The rows hold 9 crystals that contain selenium. Their minimum direct gaps are calculated values, obtained with PBE0@PBE in GPAW 26.7.0. r2SCAN+D3(BJ) was used for the relaxation that preceded these calculations. Unlike the other values, mean atomic mass is taken directly from the formula.

```
crystal           mean atomic mass (u)  minimum direct gap (eV)
H2SeO3 (P1)                      21.50                     6.99
WMo3Se2S6 (Pm)                   68.50                     2.58
WMo3Se2S6 (Cm)                   68.50                     2.67
Ga4TeSe3 (P2/m)                  80.43                     2.08
Mo4Se7S (Pm)                     80.72                     2.42
Hf4SeS7 (P3m1)                   84.78                     3.02
WMoSe3S (Pm)                     91.46                     2.41
In8Te3Se3S2 (Pm)                100.15                     1.57
ZrHf4Se10 (C2/m)                106.33                     2.29
```

Crystals with a larger minimum direct gap tend to have a lower mean atomic mass. Hf4SeS7 and WMo3Se2S6 (Pm) go against this. Hf4SeS7 has the larger minimum direct gap (3.02 eV against 2.58 eV) but the higher mean atomic mass (84.78 u against 68.50 u). The minimum direct gap of H2SeO3 is the largest here, at 6.99 eV. That of In8Te3Se3S2 is the smallest, at 1.57 eV.